### Calculated effective electron mass and minimum direct gap of crystals of three elements

What follows is a table of 6 crystals of three elements. The effective electron mass and minimum direct gap given for each were calculated in GPAW with LDA. The geometry of each crystal comes from an earlier relaxation with PBEsol, which is a different method from the one used here.

| crystal | electron mass (mₑ) | minimum direct gap (eV) |
|---|---|---|
| ZnSn5O6 (Cm) | 0.613 | 1.0 |
| Au8SO3 (P-42m) | 0.609 | 0.4 |
| ZnGeN2 (R-3m) | 0.457 | 1.0 |
| ScInO3 (R3c) | 0.397 | 2.8 |
| HfGeO4 (Cmmm) | 0.339 | 1.5 |
| MgZnO2 (Pmc2_1) | 0.271 | 2.1 |

The effective electron mass spans a range from 0.271 mₑ for MgZnO2 up to 0.613 mₑ for ZnSn5O6. On the whole, the minimum direct gap is smaller where the effective electron mass is larger. This is a tendency, not a strict law. Exceptions exist, and ZnSn5O6 and Au8SO3 provide one. Although ZnSn5O6 has the larger effective electron mass of the two, 0.613 mₑ against 0.609 mₑ, its minimum direct gap of 1.0 eV is larger than that of Au8SO3, 0.4 eV.